Here we give the volume per atom and band gap of 10 crystals that contain magnesium. The values come from PBE calculations in CP2K 2026.2. Expect PBE to give slightly larger volumes than measured. This makes the densities slightly too low.

| crystal | volume per atom (Å³) | band gap (eV) |
|---|---|---|
| MgH2 (rutile) | 10.0 | 3.11 |
| MgMoPb2O6 (Fm-3m) | 13.0 | 1.63 |
| Mg3Cd2O5 (I-4m2) | 14.2 | 0.89 |
| MgTi (CsCl type) | 19.3 | 0.00 |
| Mg3In (Cu3Au type) | 23.5 | 0.00 |
| Y2MgGe2 (P4/mbm) | 22.8 | 0.00 |
| Li2MgGe2Pb (R3m) | 23.3 | 0.00 |
| Y2MgAlIr2 (Pmma) | 19.2 | 0.00 |
| YMgScOs (F-43m) | 20.5 | 0.00 |
| Mg7Ta (Fm-3m) | 21.7 | 0.00 |

In most cases, a crystal with a larger band gap has a smaller volume per atom. This is a tendency, not a law. The volume per atom ranges from 10.0 Å³ for MgH2 to 23.5 Å³ for Mg3In.